Here are 15 films that contain scandium, each with its surface energy and mean nearest-neighbour distance. None of these numbers is measured. They come from PET-MAD-S 1.6 calculations that I ran in UPET 0.3.1.

```
crystal            crystal structure    film  surface energy (J/m²)  mean nearest-neighbour distance (Å)
Sc2GeTe2Se2(100)                Imm2   8.5 Å                   0.24                                 2.67
Sc2GeTe3Se(010)                 Imm2   8.7 Å                   0.29                                 2.70
ScAl2P3(11-20)                 P-6m2   3.6 Å                   0.58                                 2.39
ScSb(001)                  rock salt  11.8 Å                   0.58                                 2.90
ScAlIn2As4(11-20)               P3m1   6.3 Å                   0.67                                 2.54
LuScP2(110)                   P4/mmm   5.4 Å                   0.89                                 2.66
Mg3Sc(111)                Cu3Au type  10.3 Å                   0.91                                 3.11
YSc2InN4(100)                 I4/mmm  11.6 Å                   1.13                                 2.25
Sc5AlN6(100)                    C2/m  13.2 Å                   1.32                                 2.15
YScAlN3(11-20)                  P3m1   6.4 Å                   2.00                                 2.01
ScAl2In3N6(010)                 C2/m  14.1 Å                   2.36                                 2.08
Sc3In2N5(100)                   C2/m  13.8 Å                   2.62                                 2.18
ScVC2(11-20)                    R-3m   7.7 Å                   2.79                                 2.04
ScTaN2(11-20)               P6_3/mmc   7.6 Å                   3.10                                 2.10
Sc2AlN3(10-10)                 P-3m1  13.4 Å                   3.48                                 2.05
```

The mean nearest-neighbour distance and the surface energy largely move against each other: the larger the one, the lower the other, as a rule. ScTaN2(11-20) and YScAlN3(11-20) break the pattern. With 2.10 Å, ScTaN2(11-20) has the larger mean nearest-neighbour distance (against 2.01 Å for YScAlN3(11-20)), while its surface energy of 3.10 J/m² is higher than the 2.00 J/m² of YScAlN3(11-20). Sc5AlN6(100) and Sc3In2N5(100) have almost the same mean nearest-neighbour distance, 2.15 Å and 2.18 Å, but clearly different surface energies: 1.32 J/m² and 2.62 J/m². If I sort the table by surface energy, Sc2AlN3(10-10) comes out on top at 3.48 J/m² and Sc2GeTe2Se2(100) at the bottom at 0.24 J/m². On average, the surface energy is 2.29 J/m² for the 7 crystals that contain nitrogen and 0.87 J/m² for the rest.